The density of states near the Fermi level, degree of spin polarisation near the Fermi level and maximum atomic spin moment of 9 crystals of space group Pm-3m that contain nitrogen are collected here. Each value is the result of a calculation with revPBE in SIESTA. Relaxation of the structures was done earlier, using PBE.

<table>
<tr><th>crystal</th><th>DOS within 0.2 eV of the Fermi level (states/eV per atom)</th><th>degree of spin polarisation (%)</th><th>max. spin moment of an atom (μB)</th></tr>
<tr><td>ZnFe3N</td><td>0.90</td><td>44.09</td><td>2.1</td></tr>
<tr><td>VCo3N</td><td>1.02</td><td>35.85</td><td>1.4</td></tr>
<tr><td>Fe3PdN</td><td>0.79</td><td>73.74</td><td>2.7</td></tr>
<tr><td>Fe3NiN</td><td>0.90</td><td>70.26</td><td>2.5</td></tr>
<tr><td>Mn3ZnN</td><td>0.91</td><td>19.70</td><td>1.6</td></tr>
<tr><td>VNi3N</td><td>1.10</td><td>16.92</td><td>2.1</td></tr>
<tr><td>ZnCo3N</td><td>0.89</td><td>46.55</td><td>1.0</td></tr>
<tr><td>Fe3RhN</td><td>0.78</td><td>53.77</td><td>2.7</td></tr>
<tr><td>VAl3N</td><td>0.77</td><td>91.94</td><td>0.9</td></tr>
</table>

There is a broad trend in the table. A higher density of states near the Fermi level tends to go with a lower degree of spin polarisation near the Fermi level, though not in every case. Not every crystal fits. Fe3NiN has the higher density of states near the Fermi level (0.90 states/eV per atom, against 0.89 states/eV per atom for ZnCo3N) but the higher degree of spin polarisation near the Fermi level (70.26 %, against 46.55 %). The density of states near the Fermi level ranges from 0.77 states/eV per atom for VAl3N to 1.10 states/eV per atom for VNi3N. Fe3RhN and VAl3N have nearly the same density of states near the Fermi level, 0.78 states/eV per atom and 0.77 states/eV per atom, but clearly different degrees of spin polarisation near the Fermi level: 53.77 % and 91.94 %.